# Mean nearest-neighbour distance and density of crystals of space group P3m1 from calculation

The table below lists the mean nearest-neighbour distance and density of 16 crystals of space group P3m1, calculated at the SevenNet-l3i5 level with SevenNet. The column of mean atomic masses is derived from the formulas and is not a result of the calculations.

| crystal | mean nearest-neighbour distance (Å) | mean atomic mass (u) | density (g/cm³) |
|---|---|---|---|
| Sr3GeS | 3.059 | 73.5 | 3.545 |
| AlInP2 | 2.447 | 50.9 | 3.600 |
| Si2GeSn | 2.485 | 61.9 | 4.166 |
| Si11Sn | 2.393 | 35.6 | 2.747 |
| PdTeSe | 2.635 | 104.3 | 7.585 |
| In3Ni2Au2Sn3 | 2.667 | 121.2 | 9.276 |
| Al7GaN8 | 1.908 | 23.2 | 3.574 |
| Zn5PbTe6 | 2.714 | 108.3 | 5.638 |
| HfTi3O8 | 1.828 | 37.5 | 2.391 |
| RbNaGeF6 | 2.001 | 32.8 | 3.197 |
| Zn2CdSe2S | 2.456 | 72.2 | 4.896 |
| TaNbCN | 2.253 | 75.0 | 10.939 |
| Hg3TeSeS | 2.684 | 140.1 | 7.367 |
| Al2GaAs3 | 2.481 | 58.1 | 4.077 |
| HfNbW2N4 | 2.142 | 86.9 | 13.276 |
| Ti2NbCN2 | 2.137 | 38.1 | 6.162 |

The mean nearest-neighbour distance is largest for Sr3GeS (3.059 Å) and smallest for HfTi3O8 (1.828 Å). Across the table, the mean atomic mass generally follows the mean nearest-neighbour distance: where the mean nearest-neighbour distance is larger, the mean atomic mass is usually higher too.

This trend does not hold for every pair, however. Of Al2GaAs3 and HfNbW2N4, Al2GaAs3 has the larger mean nearest-neighbour distance (2.481 Å against 2.142 Å), yet its mean atomic mass (58.1 u) is lower than that of HfNbW2N4 (86.9 u). Another case of this kind is Sr3GeS, whose mean nearest-neighbour distance of 3.059 Å exceeds the 2.635 Å of PdTeSe, yet whose mean atomic mass of 73.5 u is lower than the corresponding 104.3 u. While the mean nearest-neighbour distance hardly differs between HfNbW2N4 (2.142 Å) and Ti2NbCN2 (2.137 Å), the mean atomic mass does, being 86.9 u for the former and 38.1 u for the latter.